### Minimum optical phonon frequency, elastic constant C11 and Poisson's ratio of crystals of four elements

Listed here are 13 crystals of four elements together with their minimum optical phonon frequency, elastic constant C11 and Poisson's ratio, each value having been calculated at the PET-OMat-S level in UPET 0.3.1.

```
crystal,structure,min. optical phonon at Γ (cm⁻¹),C11 (GPa),Poisson's ratio
CaFeSbF,P4/nmm,69,116.6,0.3701
YMgCdAu,F-43m,65,80.5,0.3660
Cd3HgSeS3,P3m1,26,73.4,0.3513
WMoPb2O8,I-4,50,100.1,0.3444
Ba2Zr2Ge3O12,R-3,70,218.6,0.3209
ZrTiNb2N4,R3m,105,390.8,0.3090
In3AgAs2Te2,P-4m2,32,68.8,0.3084
ScAl2GaN4,I-4,219,237.0,0.2946
AlHgSbS,R3m,27,71.6,0.2870
In4SbAsP2,R3m,34,81.0,0.2747
Zr3V2CN4,R-3m,99,401.9,0.2640
TaSi5SnC5,P3,139,285.1,0.2560
MnCrSeS,P3m1,137,91.6,0.2298
```

A higher elastic constant C11 is usually accompanied by a higher minimum optical phonon frequency in this table. Not every crystal fits. Ba2Zr2Ge3O12 has a higher elastic constant C11 than MnCrSeS (218.6 GPa against 91.6 GPa), but a lower minimum optical phonon frequency (70 cm⁻¹ against 137 cm⁻¹).

Those 3 crystals in the table that contain nitrogen average 141 cm⁻¹ in minimum optical phonon frequency, while the others average 65 cm⁻¹. Among the crystals in the table, ScAl2GaN4 has the highest minimum optical phonon frequency, at 219 cm⁻¹, while Cd3HgSeS3 has the lowest, at 26 cm⁻¹.